### Degree of spin polarisation near the Fermi level, Fermi velocity and maximum atomic spin moment of crystals of space group P-3m1

For 7 crystals of space group P-3m1, the degree of spin polarisation near the Fermi level, Fermi velocity and maximum atomic spin moment were calculated with r2SCAN in VASP 6.6.1. The results are listed in the table below.

| crystal | degree of spin polarisation (%) | mean Fermi velocity (×10⁵ m/s) | max. spin moment of an atom (μB) |
|---|---|---|---|
| FePdTe2 | 22 | 5.249 | 3.072 |
| HfCrN2 | 30 | 5.048 | 2.535 |
| TaCrN2 | 6 | 4.762 | 2.790 |
| FeCoNi2 | 71 | 3.325 | 2.853 |
| FeNi2Pt | 71 | 3.048 | 3.044 |
| Ni2Pd | 75 | 3.015 | 0.850 |
| NiPd | 78 | 2.376 | 0.869 |

No crystal in the table exceeds the Fermi velocity of FePdTe2, which is 5.249 ×10⁵ m/s, and none falls below that of NiPd, which is 2.376 ×10⁵ m/s. Crystals with a higher degree of spin polarisation near the Fermi level tend to have a lower Fermi velocity. FePdTe2 and TaCrN2 run against this tendency. Although the degree of spin polarisation near the Fermi level of FePdTe2 is higher, 22 % as against 6 %, its Fermi velocity (5.249 ×10⁵ m/s) is higher than that of TaCrN2 (4.762 ×10⁵ m/s). Averaged over the 4 crystals that contain nickel, the Fermi velocity is 2.941 ×10⁵ m/s, compared with 5.020 ×10⁵ m/s for the rest.